### Films with (0001) faces and their calculated surface energy, band gap and mean nearest-neighbour distance

The table below gives the surface energy, band gap and mean nearest-neighbour distance of 9 films with (0001) faces. I calculated all values with PBE+D3(BJ) in CP2K.

```
crystal       crystal structure    film  surface energy (J/m²)  band gap (eV)  mean nearest-neighbour distance (Å)
GeO2(0001)               P3_121   5.8 Å                   1.75          2.043                               1.7084
Si3N4(0001)              P6_3/m   5.9 Å                   2.97          2.534                               1.6645
SnO2(0001)               P3_121  10.4 Å                   0.96          1.539                               1.9649
SiO2(0001)               P3_221   9.1 Å                   2.41          3.936                               1.5965
Te(0001)                 P3_121   9.9 Å                   0.63          0.000                               2.8477
Ge3N4(0001)              P6_3/m   7.8 Å                   2.20          0.660                               1.8145
AlGaO3(0001)                R-3   8.8 Å                   1.35          3.526                               1.8700
BaSn3(0001)            P6_3/mmc   5.4 Å                   0.56          0.000                               3.2652
In2O3(0001)                R-3c   9.7 Å                   1.35          1.292                               2.1087
```

The mean nearest-neighbour distance is largest for BaSn3(0001) and smallest for SiO2(0001), with values of 3.2652 Å and 1.5965 Å. Where one crystal has a higher surface energy than another, its mean nearest-neighbour distance is in most cases smaller. Si3N4(0001) does not fit this tendency: its surface energy is higher than that of SiO2(0001) (2.97 J/m² against 2.41 J/m²), yet its mean nearest-neighbour distance is larger (1.6645 Å against 1.5965 Å).